Point defects in crystals that contain selenium and their calculated change in volume per atom, maximum gap near the Fermi level and distance to the site's neighbours

The table below collects the change in volume per atom, maximum gap near the Fermi level and distance to the site's neighbours of 7 point defects in crystals that contain selenium, all of which were calculated at the r2SCAN+D4 level with VASP.

| crystal | crystal structure | defect | change in volume (%) | max. gap near the Fermi level (eV) | mean distance to neighbours (Å) |
|---|---|---|---|---|---|
| ZnCdSe2 | P3m1 | 25% Cl | 4.134 | 0.70 | 2.59 |
| Bi2Te2Se | P2/m | 25% I | 2.519 | 0.51 | 3.40 |
| Ga4Te2SeS | P3m1 | Sb-doped, cell of 32 atoms | 1.285 | 0.44 | 2.61 |
| Mg3Se2S | P-3m1 | 8.33% Al | -0.075 | 1.30 | 2.66 |
| Bi2Sb2Te5Se | Cm | Br-doped, cell of 30 atoms | -0.301 | 0.51 | 3.11 |
| Cd4Te3Se | Amm2 | 25% Ga | -1.287 | 0.41 | 2.73 |
| BiSbTe2Se | R3m | 25% As | -2.219 | 0.35 | 2.99 |

The data suggest that the maximum gap near the Fermi level is generally larger in crystals whose change in volume per atom is larger. A counterexample is provided by Bi2Te2Se with 25% I, whose change in volume per atom is larger than that of Mg3Se2S with 8.33% Al (2.519 % against -0.075 %) while its maximum gap near the Fermi level is smaller (0.51 eV against 1.30 eV). Of the crystals in the table, Mg3Se2S with 8.33% Al has the largest maximum gap near the Fermi level, at 1.30 eV, while BiSbTe2Se with 25% As has the smallest, at 0.35 eV.